# Crystals that contain antimony: formation energy, maximum atomic spin moment and degree of spin polarisation near the Fermi level

For 6 crystals that contain antimony, the following table gives the formation energy, maximum atomic spin moment and degree of spin polarisation near the Fermi level as calculated with PBEsol in Quantum ESPRESSO 7.5. The mean atomic mass is not a result of the calculations. It follows directly from the formula.

```
crystal,structure,formation energy (eV/atom),mean atomic mass (u),max. spin moment of an atom (μB),degree of spin polarisation (%)
AlFe3Ni3Sb,Amm2,-0.124,62,2.062,31.88
Mn2NiPdSb2,R3m,-0.177,86,3.672,79.07
Co3Pd3Sb2,P4mm,-0.109,92,1.162,37.52
CrSb2,Pnnm,0.110,99,1.985,88.24
MnCoSb4,P2/m,-0.096,100,2.088,35.85
Mn2NiAuSb2,R3m,-0.024,102,3.875,30.24
```

As a rule of thumb, the mean atomic mass tends to be higher where the formation energy is higher. There are exceptions. Not every crystal fits, though. AlFe3Ni3Sb has a higher formation energy than Mn2NiPdSb2 (−0.124 eV/atom against −0.177 eV/atom), yet a lower mean atomic mass (62 u against 86 u). The formation energy ranges from −0.177 eV/atom for Mn2NiPdSb2 up to 0.110 eV/atom for CrSb2.